Here are 9 crystals that contain carbon, each with its elastic constant C11 and bulk modulus. None of these numbers is measured. They come from SevenNet-0 calculations that I ran in SevenNet 0.13.0.

```
crystal	structure	C11 (GPa)	bulk modulus (GPa)
Si5Sn2C	P-42m	98.51	75
HfSiC2	P6_3mc	313.17	193
TaSi3C4	P3m1	329.73	200
TaSi4C5	R3m	349.40	203
V2C	Fd-3m	287.78	212
Nb6PC5	P-31m	296.68	229
Nb4CN3	P-3m1	380.90	285
Hf2MoCN2	P-3m1	349.49	289
HfTa2C3	P-3m1	451.49	293
```

I see a general tendency for the elastic constant C11 to be higher when the bulk modulus is higher. It is a tendency, not a law. The rule does not hold for V2C compared with HfSiC2. Its bulk modulus is higher (212 GPa versus 193 GPa), but its elastic constant C11 is lower (287.78 GPa versus 313.17 GPa). The 3 crystals that contain tantalum have a mean elastic constant C11 of 376.87 GPa, the others one of 287.75 GPa.